**Table: bulk modulus and volume per atom for crystals of space group Pm that contain germanium**

Below are the bulk modulus and volume per atom of 15 crystals of space group Pm that contain germanium. None of these numbers comes from experiment. They were all calculated in UPET 0.3.1 at the PET-MAD-S 1.6 level.

```json
[
  {"crystal": "WMoSi3Ge", "bulk modulus (GPa)": 188, "volume per atom (Å³)": 13.73},
  {"crystal": "W2Mo2Si5Ge3", "bulk modulus (GPa)": 186, "volume per atom (Å³)": 13.94},
  {"crystal": "TiVSiGe", "bulk modulus (GPa)": 132, "volume per atom (Å³)": 14.39},
  {"crystal": "Pd6Pt2Si7Ge", "bulk modulus (GPa)": 153, "volume per atom (Å³)": 14.99},
  {"crystal": "Pd2Pt2Si3Ge", "bulk modulus (GPa)": 155, "volume per atom (Å³)": 15.28},
  {"crystal": "Pd3PtSi2Ge2", "bulk modulus (GPa)": 141, "volume per atom (Å³)": 15.57},
  {"crystal": "Ti2Ta2Si3Ge", "bulk modulus (GPa)": 147, "volume per atom (Å³)": 15.72},
  {"crystal": "HfTiSiGe", "bulk modulus (GPa)": 130, "volume per atom (Å³)": 16.49},
  {"crystal": "ZrTiTa2Si3Ge", "bulk modulus (GPa)": 148, "volume per atom (Å³)": 16.53},
  {"crystal": "CuAg5Ge2", "bulk modulus (GPa)": 94, "volume per atom (Å³)": 16.59},
  {"crystal": "Nb3GeSnC3", "bulk modulus (GPa)": 103, "volume per atom (Å³)": 16.94},
  {"crystal": "GeSnPb3C3", "bulk modulus (GPa)": 69, "volume per atom (Å³)": 21.27},
  {"crystal": "Si5Ge7", "bulk modulus (GPa)": 74, "volume per atom (Å³)": 21.64},
  {"crystal": "Mg3In3SiGe", "bulk modulus (GPa)": 35, "volume per atom (Å³)": 22.73},
  {"crystal": "SiGePb4C2", "bulk modulus (GPa)": 55, "volume per atom (Å³)": 24.85}
]
```

Start with the extremes. SiGePb4C2 has the largest volume per atom in the table, at 24.85 Å³. WMoSi3Ge has the smallest, at 13.73 Å³. The bulk modulus and the volume per atom tend to move in opposite directions in this table. A crystal with a higher bulk modulus will most often have a smaller volume per atom. A few may break the pattern. Here is a case that breaks the rule. ZrTiTa2Si3Ge has a bulk modulus of 148 GPa, TiVSiGe one of 132 GPa. So the bulk modulus is higher for ZrTiTa2Si3Ge. Its volume per atom is 16.53 Å³, though, and that is larger than 14.39 Å³ for TiVSiGe. Look at the 3 crystals that contain carbon. On average their volume per atom is 21.02 Å³. For all the others it is 16.47 Å³.